For 15 crystals of space group Imm2, minimum direct gaps were calculated with HSE06, using VASP. The crystal structures were relaxed beforehand with PBEsol. The atomic mass column is taken from the chemical formula alone.

<table>
<tr><th>crystal</th><th>mean atomic mass (u)</th><th>minimum direct gap (eV)</th></tr>
<tr><td>TaNbAl2O8</td><td>37.98</td><td>3.8</td></tr>
<tr><td>BaSc2TiO6</td><td>37.11</td><td>4.6</td></tr>
<tr><td>CsAgP2S6</td><td>49.51</td><td>2.0</td></tr>
<tr><td>B3SbP2</td><td>36.02</td><td>1.4</td></tr>
<tr><td>SrSc2TiO6</td><td>32.14</td><td>4.6</td></tr>
<tr><td>CaSc2TiO6</td><td>27.39</td><td>4.6</td></tr>
<tr><td>Al2In3As2P3</td><td>64.12</td><td>1.8</td></tr>
<tr><td>In2Te3</td><td>122.49</td><td>0.9</td></tr>
<tr><td>AlIn2As3</td><td>80.23</td><td>1.2</td></tr>
<tr><td>In3SbAsP</td><td>95.35</td><td>0.5</td></tr>
<tr><td>Al2GaAs2P</td><td>50.75</td><td>2.4</td></tr>
<tr><td>TiSiO4</td><td>23.32</td><td>5.7</td></tr>
<tr><td>Ga3AsP2</td><td>57.67</td><td>2.4</td></tr>
<tr><td>Al2Ga3As2P3</td><td>50.59</td><td>2.2</td></tr>
<tr><td>In2BSbAs2</td><td>85.34</td><td>0.9</td></tr>
</table>

A smaller minimum direct gap is mostly found in crystals whose mean atomic mass is higher. The trend fails for Al2GaAs2P against B3SbP2. Mean atomic mass: 50.75 u and 36.02 u. Minimum direct gap: 2.4 eV and 1.4 eV. So Al2GaAs2P has the higher mean atomic mass, yet its minimum direct gap is larger. Split by whether they contain titanium, the crystals give mean minimum direct gap values of 4.9 eV (4 crystals) and 1.8 eV (the rest).

These results say nothing about whether every listed crystal can be made, and some have never existed outside of paper.